For 7 lithium vacancies in crystals that contain magnesium, the table gives the outward shift of the neighbours, defect formation energy and maximum shift of a host atom. These values come from calculations with MACE-MPA-0, carried out in MACE.

| crystal | crystal structure | defect | mean outward shift of neighbours (Å) | defect formation energy (eV) | max. shift of a host atom (Å) |
|---|---|---|---|---|---|
| Li2MgPb | Heusler | Li vacancy, cell of 31 atoms | −0.16 | 0.712 | 0.30 |
| Li2Mg4NiPt | R-3m | Li vacancy, cell of 31 atoms | −0.11 | 0.503 | 0.13 |
| LiMgPtSn | F-43m | Li vacancy, cell of 31 atoms | −0.10 | 0.339 | 0.14 |
| LiMgN | Pnma | Li vacancy, cell of 23 atoms | −0.09 | 1.327 | 0.48 |
| Li3Mg3Hg2 | P-6m2 | Li vacancy, cell of 23 atoms | −0.03 | 0.788 | 0.18 |
| LiMg | Amm2 | Li vacancy, −1.5% biaxial strain in the (10-10) plane, cell of 31 atoms | −0.02 | 0.814 | 0.12 |
| Li11Mg | P-6m2 | Li vacancy (site 2 of 6), cell of 47 atoms | 0.01 | 0.551 | 0.90 |

We see no systematic link between the maximum shift of a host atom and the outward shift of the neighbours among these crystals. The maximum shift of a host atom spans from 0.12 Å for the Li vacancy in LiMg up to 0.90 Å for the Li vacancy in Li11Mg. Here the defects are neutral, and the energies refer to exchange of atoms with the pure elements.